# Minimum direct gap, lattice parameter a and formation energy of crystals of space group P3m1

We ran rSCAN calculations in GPAW for 7 crystals of space group P3m1 and report their minimum direct gap, lattice parameter a and formation energy in the following table. The mean atomic mass is listed for reference and follows from the formula, not from any calculation.

```
crystal  minimum direct gap (eV)  a (Å)  formation energy (eV/atom)  mean atomic mass (u)
HgPbS2                      1.18   4.22                     −0.3409                 118.0
CdPbS2                      2.10   4.18                     −0.6055                  95.9
CdHgS2                      0.64   4.18                     −0.5411                  94.3
SiPbC2                      0.56   3.39                      0.7931                  64.8
MgZnSe2                     2.29   4.09                     −1.1444                  61.9
MgZnS2                      3.04   3.90                     −1.3226                  38.5
MgZnO2                      2.13   3.25                     −2.2573                  30.4
```

The minimum direct gap ranges from 0.56 eV for SiPbC2 to 3.04 eV for MgZnS2. In most cases, the crystal with the higher formation energy has the smaller minimum direct gap. Compare HgPbS2 and CdHgS2: HgPbS2 has a higher formation energy, −0.3409 eV/atom against −0.5411 eV/atom, and still its minimum direct gap of 1.18 eV is larger than the 0.64 eV of CdHgS2. Down one group (MgZnO2 2.13 eV, MgZnS2 3.04 eV, MgZnSe2 2.29 eV), the minimum direct gap changes direction at least once. Splitting the table helps here: 3 crystals contain zinc, with a mean minimum direct gap of 2.49 eV, while the other crystals average 1.12 eV.